### Table of formation energy, density and mean nearest-neighbour distance for crystals that contain osmium

Each of the 10 crystals that contain osmium in this table has its formation energy, density and mean nearest-neighbour distance given, calculated with r2SCAN in VASP.

| crystal | formation energy (eV/atom) | density (g/cm³) | mean nearest-neighbour distance (Å) |
|---|---|---|---|
| Sr2OsGeO6 (Fm-3m) | -2.154 | 7.506 | 2.0693 |
| ZnOsO4 (P2/c) | -1.181 | 8.140 | 1.9038 |
| Al4RuOs (Pmc2_1) | -0.605 | 7.958 | 2.5703 |
| LuSc3Os8 (P3m1) | -0.444 | 15.138 | 2.7029 |
| Lu3ScOs8 (P3m1) | -0.434 | 16.898 | 2.7254 |
| OsSi (P2_13) | -0.383 | 13.405 | 2.3757 |
| YOs2 (P6_3/mmc) | -0.372 | 14.530 | 2.7679 |
| Ta4Ru3Os (C2) | -0.273 | 15.802 | 2.6890 |
| OsB2 (Pmmn) | -0.224 | 12.749 | 1.9401 |
| Os3Ge (P6_3/mmc) | 0.533 | 18.753 | 2.6476 |

The mean nearest-neighbour distance ranges from 1.9038 Å for ZnOsO4 up to 2.7679 Å for YOs2. Crystals with a larger mean nearest-neighbour distance mostly have a higher density too. YOs2 and Os3Ge go against this. YOs2 has the larger mean nearest-neighbour distance, 2.7679 Å to 2.6476 Å, while its density of 14.530 g/cm³ is lower than the 18.753 g/cm³ of Os3Ge.